Calculations with LDA in Quantum ESPRESSO supplied the density of states near the Fermi level and work function of the 10 sheets that contain tellurium shown in the table. The crystal structures were relaxed beforehand with PBE+D3(BJ).

| crystal | form | DOS within 0.2 eV of the Fermi level (states/eV per atom) | work function (eV) |
|---|---|---|---|
| PtTe | 3 layers | 0.49 | 4.78 |
| FeTe | 3 layers | 0.80 | 4.54 |
| TaWTe4 | 2 layers | 0.54 | 5.11 |
| Tl2GePbTe2 | turned 180°, Te over Tl | 0.12 | 5.22 |
| PtTe2 | parallel, Te over a deeper Te | 0.30 | 4.60 |
| HfTe2 | turned 180°, Te over Hf | 0.29 | 5.02 |
| TiTe2 | parallel, Te over a deeper Te | 0.48 | 5.08 |
| TaVTe4 | single layer | 0.68 | 4.72 |
| Sc2Te2Se | 2 layers | 0.12 | 5.36 |
| ZrTe2 | 3 layers | 0.33 | 5.14 |

The work function ranges from 4.54 eV for FeTe to 5.36 eV for Sc2Te2Se. Crystals with a higher density of states near the Fermi level generally have a smaller work function. Take TaWTe4 and PtTe2. The density of states near the Fermi level of TaWTe4 is higher, 0.54 states/eV per atom against 0.30 states/eV per atom, but its work function, 5.11 eV, is larger than that of PtTe2, 4.60 eV.